Volume per atom, formation energy, lattice parameter c and lattice parameter b of crystals of space group Immm that contain silicon: calculated values

Calculations with MS-PBEl in VASP were made for 6 crystals of space group Immm that contain silicon, and the volume per atom, formation energy, lattice parameter c and lattice parameter b obtained from them are listed below.

```
crystal   volume per atom (Å³)  formation energy (eV/atom)   c (Å)   b (Å)
Zr2AlSi2                  17.2                       −0.74  7.9262  5.6005
Nb2CoSi2                  14.0                       −0.66  7.7617  5.0320
Hf2AlSi2                  16.6                       −0.60  7.7416  5.5599
Nb2PtSi2                  15.2                       −0.74  7.7405  5.2076
Nb2NiSi2                  14.1                       −0.70  7.7190  5.0487
Nb2CuSi2                  14.5                       −0.49  7.6098  5.1682
```

Among the crystals of the table, Zr2AlSi2 had the largest volume per atom, at 17.2 Å³, and Nb2CoSi2 the smallest, at 14.0 Å³. The order of the crystals by lattice parameter b was the same as their order by volume per atom, in every case.